Below are volume per atom and Fermi velocity for 7 crystals of space group P4/mmm. Every value comes from revPBE calculations done in GPAW 26.7.0.

```
crystal  volume per atom (Å³)  mean Fermi velocity (×10⁵ m/s)
Ti2CN                   10.02                             5.9
TiNbC2                  10.86                             6.2
HfTaC2                  11.99                             8.0
CuRu                    13.35                             3.5
TiTaMo2                 16.62                             4.3
Hf2ZnSi                 18.23                             4.7
Sc2ZnSi                 18.64                             2.8
```

- Sc2ZnSi has the largest volume per atom of the set, 18.64 Å³, while the smallest volume per atom is that of Ti2CN, 10.02 Å³.
- Set side by side, Fermi velocity and volume per atom mostly run against each other, a higher Fermi velocity going with a smaller volume per atom.
- An exception is HfTaC2 against Ti2CN. Its Fermi velocity is higher (8.0 ×10⁵ m/s against 5.9 ×10⁵ m/s), yet its volume per atom is larger (11.99 Å³ against 10.02 Å³).
- Among the 3 crystals that contain carbon, the mean volume per atom comes to 10.96 Å³, while the others have a mean of 16.71 Å³.

Densities here are likely slightly too low, since revPBE usually gives volumes slightly larger than measured.